### Table of electron affinity and minimum direct gap for sheets that contain chlorine

For 7 sheets that contain chlorine, electron affinity and minimum direct gap were calculated with LDA using Quantum ESPRESSO and are tabulated below. All calculations used structures relaxed earlier with r2SCAN+D3(BJ).

\begin{tabular}{lrrr}
\hline
crystal & form & electron affinity (eV) & minimum direct gap (eV) \\
\hline
BiClO & 2 layers & 5.148 & 3.0 \\
ZrNCl & 2 layers & 5.025 & 2.1 \\
CdCl2 & 5 layers & 4.798 & 3.3 \\
ScCl3 & 3 layers & 4.633 & 3.7 \\
YCl3 & single layer & 3.687 & 4.8 \\
MgCl2 & 3 layers & 3.578 & 4.2 \\
AlCl3 & 2 layers & 2.830 & 5.2 \\
\hline
\end{tabular}

As the electron affinity rises, the minimum direct gap mostly falls. The trend does not hold for BiClO and ZrNCl. BiClO has the larger electron affinity, 5.148 eV against 5.025 eV, but its minimum direct gap is larger, 3.0 eV against 2.1 eV. Of all entries, AlCl3 has the largest minimum direct gap and ZrNCl the smallest minimum direct gap, at 5.2 eV and 2.1 eV.